Below are MACE-MPA-0 values of mean nearest-neighbour distances for 8 crystals of space group P4/nmm that contain silicon, obtained with MACE. The column of mean atomic mass follows directly from each formula.

| crystal | mean nearest-neighbour distance (Å) | mean atomic mass (u) |
|---|---|---|
| LaPt2SiGe | 2.662 | 126.0 |
| SmAuSi | 2.844 | 125.1 |
| TaSiSb | 2.691 | 110.3 |
| TaSiAs | 2.618 | 94.7 |
| TaSiP | 2.550 | 80.0 |
| CeCoSi | 2.556 | 75.7 |
| HfCoNiSi2 | 2.380 | 70.5 |
| VPdSi | 2.505 | 61.8 |

Where the mean atomic mass is higher, the mean nearest-neighbour distance is usually larger too. The trend does not hold for LaPt2SiGe and SmAuSi: with a higher mean atomic mass (126.0 u against 125.1 u), LaPt2SiGe has a smaller mean nearest-neighbour distance (2.662 Å against 2.844 Å). Among these crystals, SmAuSi shows the largest mean nearest-neighbour distance and HfCoNiSi2 the smallest, with 2.844 Å and 2.380 Å.